Results for point defects in crystals that contain niobium: maximum shift of a host atom and density of states near the Fermi level

For each of 14 point defects in crystals that contain niobium, the maximum shift of a host atom and density of states near the Fermi level were calculated with PBEsol using GPAW 26.7.0 and are given in the table below.

<table>
<tr><th>crystal</th><th>crystal structure</th><th>defect</th><th>max. shift of a host atom (Å)</th><th>DOS within 0.4 eV of the Fermi level (states/eV per atom)</th></tr>
<tr><td>NbC</td><td>I4/mmm</td><td>B interstitial, +1.6% biaxial strain in the (001) plane, cell of 33 atoms</td><td>0.31</td><td>0.356</td></tr>
<tr><td>NbMoGe4</td><td>Pmc2_1</td><td>Nb vacancy, cell of 23 atoms</td><td>0.30</td><td>0.395</td></tr>
<tr><td>Nb3Ge</td><td>Pm-3n</td><td>Nb vacancy, cell of 31 atoms</td><td>0.20</td><td>0.982</td></tr>
<tr><td>Ta2NbSi6</td><td>C222</td><td>Nb vacancy, cell of 35 atoms</td><td>0.15</td><td>0.304</td></tr>
<tr><td>NbVGa6</td><td>C2/m</td><td>Ga vacancy (next to 8 Ga, 2 Nb and 2 V), cell of 23 atoms</td><td>0.14</td><td>0.385</td></tr>
<tr><td>Nb6BiSb</td><td>Pm-3</td><td>Bi-on-Nb antisite, cell of 32 atoms</td><td>0.14</td><td>0.621</td></tr>
<tr><td>NbAl3</td><td>I4/mmm</td><td>Nb vacancy, cell of 35 atoms</td><td>0.13</td><td>0.224</td></tr>
<tr><td>Nb3Al5</td><td>Pmmm</td><td>Al vacancy (site 2 of 4), cell of 31 atoms</td><td>0.13</td><td>0.501</td></tr>
<tr><td>NbSi2</td><td>I4/mmm</td><td>Si vacancy, cell of 26 atoms</td><td>0.12</td><td>0.424</td></tr>
<tr><td>NbSiP</td><td>P4/nmm</td><td>P vacancy, cell of 23 atoms</td><td>0.10</td><td>0.279</td></tr>
<tr><td>TaNbMo2C2</td><td>P3m1</td><td>Mo vacancy (site 2 of 2), cell of 23 atoms</td><td>0.08</td><td>0.436</td></tr>
<tr><td>NbSiAs</td><td>P4/nmm</td><td>Nb vacancy, cell of 23 atoms</td><td>0.08</td><td>0.278</td></tr>
<tr><td>TiTaNbC3</td><td>I4mm</td><td>Ti-on-Ta antisite, cell of 30 atoms</td><td>0.02</td><td>0.320</td></tr>
<tr><td>NbMoB4</td><td>P6/mmm</td><td>Mo-on-Nb antisite, cell of 24 atoms</td><td>0.01</td><td>0.414</td></tr>
</table>

The maximum shift of a host atom is largest for the B interstitial in NbC, at 0.31 Å, and smallest for the Mo-on-Nb antisite in NbMoB4, at 0.01 Å. The data give no clear link between the density of states near the Fermi level and the maximum shift of a host atom.